**Notes on shortest interatomic distance and density of crystals of two elements**

For 11 crystals of two elements I calculated the shortest interatomic distance and density with r2SCAN, using the unnamed code. The results are in the table. The mean atomic mass in the table is not a calculated result. It follows from the formula.

```
crystal,shortest distance (Å),mean atomic mass (u),density (g/cm³)
MnO (rock salt),2.225,35.47,5.3
BeS (zinc blende),2.108,20.54,2.4
PbTe (rock salt),3.267,167.40,8.0
NaAu2 (cubic Laves),2.776,138.98,11.4
SiS2 (Ibam),2.134,30.74,1.9
TiAl3 (I4/mmm),2.704,32.20,3.4
PbF2 (fluorite),2.564,81.73,7.8
NaI (rock salt),3.230,74.95,3.7
ZrN (rock salt),2.293,52.62,7.2
NiGe (Pnma),2.324,65.66,8.2
Zr3Si2 (P4/mbm),2.451,65.97,5.8
```

On the whole, the shortest interatomic distance is larger where the mean atomic mass is higher. An exception is NiGe: its mean atomic mass is higher than that of TiAl3 (65.66 u against 32.20 u), yet its shortest interatomic distance is smaller (2.324 Å against 2.704 Å).